A comparison of density, volume per atom and band gap across crystals that contain oxygen

Calculations with PBE+D3(BJ) in GPAW provide the density, volume per atom and band gap of 9 crystals that contain oxygen, which are set out in the table below.

```
crystal       structure  density (g/cm³)  volume per atom (Å³)  band gap (eV)
AlGaIn2O6            R3            6.329                  11.1           2.00
ScAlO3             P3m1            3.568                  11.2           3.57
MgTiO3             P4mm            3.198                  12.5           2.91
MgZnO2             Cmmm            4.037                  12.5           2.05
Na2O       antifluorite            2.489                  13.8           2.13
CrMoO6               Pm            3.422                  14.8           1.99
SnSO             P4/nmm            5.931                  15.6           0.00
HgO                Pnma           10.686                  16.8           1.14
ZrPbBr2O2          P4mm            6.658                  20.4           1.86
```

The highest density in the table is found for HgO, namely 10.686 g/cm³, and the lowest for Na2O, namely 2.489 g/cm³. The band gap and the density tend to run in opposite directions here: a larger band gap usually goes together with a lower density. The comparison between ScAlO3 and Na2O does not fit this picture. The band gap of ScAlO3 is 3.57 eV, larger than the 2.13 eV of Na2O, but the density of ScAlO3 is higher, at 3.568 g/cm³ compared with 2.489 g/cm³.